# Calculated electron affinity, minimum direct gap and ionisation energy for films with (11-20) faces

The table below lists the electron affinity, minimum direct gap and ionisation energy of 10 films with (11-20) faces, calculated with PBEsol in Quantum ESPRESSO.

| crystal | crystal structure | film | electron affinity (eV) | minimum direct gap (eV) | ionisation energy (eV) |
|---|---|---|---|---|---|
| LaYO3(11-20) | P-3m1 | 5.7 Å | 1.473 | 2.57 | 3.9 |
| Sc5Al3Ga2N10(11-20) | – | 8 Å, Ga at the surface | 3.245 | 0.74 | 3.8 |
| GaN(11-20) | R-3m | 6.3 Å | 3.688 | 0.62 | 4.3 |
| ScInS2(11-20) | – | 7 Å, S at the surface | 4.012 | 1.15 | 5.0 |
| Ca2BrCl3(11-20) | P-6m2 | 9.4 Å | 2.006 | 4.14 | 6.1 |
| CuCl(11-20) | wurtzite | 7.5 Å | 3.989 | 1.36 | 5.3 |
| MgGeSe3(11-20) | R3c | 6.6 Å | 4.657 | 1.22 | 5.9 |
| Ge3Sn(11-20) | R3m | 6.3 Å, H-capped | 3.642 | 1.36 | 4.6 |
| Al2CS(11-20) | R3m | 3.4 Å | 3.052 | 1.81 | 4.9 |
| In2SbP(11-20) | P3m1 | 4.4 Å | 3.683 | 1.58 | 5.3 |

MgGeSe3(11-20) came out with the largest electron affinity, 4.657 eV, while LaYO3(11-20) had the smallest electron affinity, 1.473 eV. As a tendency, a larger minimum direct gap went with a smaller electron affinity in this table.

CuCl(11-20) and Sc5Al3Ga2N10(11-20) went against the tendency. The minimum direct gap was larger for CuCl(11-20) (1.36 eV) than for Sc5Al3Ga2N10(11-20) (0.74 eV), while the electron affinity of CuCl(11-20) (3.989 eV) was larger than that of Sc5Al3Ga2N10(11-20) (3.245 eV). MgGeSe3(11-20) and GaN(11-20) also went against the trend: MgGeSe3(11-20) had the larger minimum direct gap (1.22 eV against 0.62 eV), yet its electron affinity was larger than that of GaN(11-20) (4.657 eV against 3.688 eV).